## A table of surface energy and mean nearest-neighbour distance for films with (001) faces that contain silver

The table below lists the surface energy and mean nearest-neighbour distance of 9 films with (001) faces that contain silver, all calculated with PBEsol in the unnamed code.

```
crystal       crystal structure    film  surface energy (J/m²)  mean nearest-neighbour distance (Å)
ZrAg(001)                P4/nmm  13.1 Å                    2.5                               2.8631
AlAg8(001)               I4/mmm   6.1 Å                    1.1                               2.7961
Ag(001)                     fcc  10.3 Å                    1.1                               2.8419
CuAgSn(001)              I4/mmm  13.3 Å                    0.9                               2.6887
In5Ag2(001)                C2/m   7.1 Å                    0.5                               2.9218
Ag2CO3(001)              P2_1/m  14.8 Å                    0.4                               1.5681
Ag2SeO4(001)               Fddd   6.3 Å                    0.3                               1.8563
LiAgF4(001)              P2_1/c   8.1 Å                    0.2                               1.8553
KAgSiO3(001)               C2/c   5.0 Å                    0.1                               1.8516
```

The highest surface energy belongs to ZrAg(001), at 2.5 J/m². At the other end sits KAgSiO3(001), whose surface energy of 0.1 J/m² is the lowest in the table. As a general pattern, the mean nearest-neighbour distance tends to be larger where the surface energy is higher. Some crystals may not follow it. Looking closely, AlAg8(001) and In5Ag2(001) do not fit the pattern. The surface energy is 1.1 J/m² for AlAg8(001) and 0.5 J/m² for In5Ag2(001), while the mean nearest-neighbour distance is 2.7961 Å for AlAg8(001) and 2.9218 Å for In5Ag2(001), so the mean nearest-neighbour distance of AlAg8(001) is smaller. Here is another way to group the data. Taking only the 3 crystals that contain oxygen, the mean surface energy is 0.3 J/m². All the others give 1.1 J/m².